# Table: minimum direct gap, electron affinity and ionisation energy of films with (11-20) faces

The table below gives the minimum direct gap, electron affinity and ionisation energy of 12 films with (11-20) faces, all calculated with PBEsol in SIESTA 5.4.2. The crystal structures themselves come from an earlier relaxation with LDA.

```
crystal	crystal structure	film	minimum direct gap (eV)	electron affinity (eV)	ionisation energy (eV)
LiNbO3(11-20)	R3c	10.1 Å	3.05	3.836	6.888
Y2ScInN4(11-20)	R-3m	5.0 Å	0.28	2.727	3.012
ScInO3(11-20)	R-3	10.7 Å	2.43	4.030	6.410
BaCa2Sb2(11-20)	P-3m1	5.1 Å	1.85	1.555	3.298
In3AsP2(11-20)	P3m1	4.2 Å	2.03	3.524	5.242
GaInSbAs(11-20)	P3m1	6.4 Å	0.81	4.490	4.849
Zn5TeSe4(11-20)	R3m	4.0 Å	2.93	2.850	5.782
NaNbO3(11-20)	R3c	10.8 Å	2.55	3.832	6.353
In4As3N(11-20)	R3m	8.1 Å	0.74	4.258	4.980
CdHgTeSe(11-20)	P3m1	4.4 Å	2.17	3.251	5.423
GaP(11-20)	wurtzite	7.6 Å	1.83	3.757	5.469
CdPbTe2(11-20)	R-3m	4.4 Å	1.50	3.798	4.847
```

The ionisation energy ranges from 3.012 eV for Y2ScInN4(11-20) up to 6.888 eV for LiNbO3(11-20). There is a general tendency for the ionisation energy to be higher where the minimum direct gap is larger. Take BaCa2Sb2(11-20) and In4As3N(11-20), which do not fit: the minimum direct gap of BaCa2Sb2(11-20) is larger (1.85 eV, against 0.74 eV for In4As3N(11-20)), whilst its ionisation energy is lower (3.298 eV, against 4.980 eV). Comparing In3AsP2(11-20) with GaP(11-20) turns up another exception. The minimum direct gap of In3AsP2(11-20) is larger at 2.03 eV, against 1.83 eV for GaP(11-20), whereas its ionisation energy is lower, at 5.242 eV against 5.469 eV. If you take the 3 crystals that contain oxygen, their mean ionisation energy comes to 6.550 eV, against 4.767 eV for the remainder. Compare BaCa2Sb2(11-20) and GaP(11-20): nearly equal in minimum direct gap (1.85 eV, 1.83 eV), yet clearly apart in ionisation energy (3.298 eV, 5.469 eV).